For 8 crystals that contain erbium, the table gives the volume per atom and formation energy as calculated with PBE in VASP. The formula fixes the mean atomic mass, so no calculation enters it.

```
crystal	mean atomic mass (u)	volume per atom (Å³)	formation energy (eV/atom)
ErFeC4 (I4/mmm)	45.19	9.10	0.628
Er2Mn7P4 (Pmn2_1)	64.84	13.80	-0.715
ErGa6Fe6 (Immm)	70.82	14.16	-0.315
Er3Al2Ni6 (Im-3m)	82.54	15.75	-0.589
ErNi2Sn (P6_3/mmc)	100.84	17.27	-0.420
ErNi2Sb2 (P4/nmm)	105.63	19.33	-0.524
ErNiSn (Pnma)	114.89	19.98	-0.670
ErCo2Pb7 (I4/mmm)	173.55	25.63	0.134
```

The volume per atom ranges from 9.10 Å³ for ErFeC4 to 25.63 Å³ for ErCo2Pb7. The ranking by volume per atom matches the ranking by mean atomic mass at every place.